We calculated the change in volume per atom and maximum gap near the Fermi level of 10 point defects in crystals that contain indium with r2SCAN in VASP 6.6.1, and the table collects the results.

```
crystal,crystal structure,defect,change in volume (%),max. gap near the Fermi level (eV)
InF3,R-3c,"Sn-doped, cell of 32 atoms",1.2,4.33
ScAlInN3,P3m1,"Ga-doped, cell of 24 atoms",0.9,2.06
NbInO4,P2/c,"Pb-doped, cell of 24 atoms",2.6,1.73
Al2InN3,P3m1,"Cd-doped, cell of 48 atoms",-0.1,1.33
AlGaIn3P5,Imm2,10% Se,2.1,1.29
AlIn3P4,P-43m,"Ge-doped, cell of 32 atoms",0.9,1.22
Al4InSb5,R3m,"Sn-doped, cell of 30 atoms",-0.1,1.03
GaInAsP,I2_12_12_1,12.5% Cd,-0.2,0.92
InCu7O4,C2/m,"Mg-doped, cell of 24 atoms",-0.8,0.41
In4SbAsP2,P-42m,"Si-doped, cell of 32 atoms",-1.6,0.28
```

Among these crystals, Si-doped In4SbAsP2 has the smallest change in volume per atom, -1.6 %, while that of Pb-doped NbInO4 is largest, 2.6 %. The maximum gap near the Fermi level and the change in volume per atom tend to rise together: a larger maximum gap near the Fermi level usually means a larger change in volume per atom. For Ga-doped ScAlInN3 and AlGaIn3P5 with 10% Se, the maximum gap near the Fermi level is 2.06 eV and 1.29 eV, and the change in volume per atom is 0.9 % and 2.1 %. Here the crystal with the larger maximum gap near the Fermi level has the smaller change in volume per atom, against the tendency. Sn-doped InF3 and Pb-doped NbInO4 also do not follow the rule. Judged by maximum gap near the Fermi level, Sn-doped InF3 ranks above Pb-doped NbInO4 (4.33 eV against 1.73 eV), whereas its change in volume per atom is smaller than that of Pb-doped NbInO4, at 1.2 % compared with 2.6 %.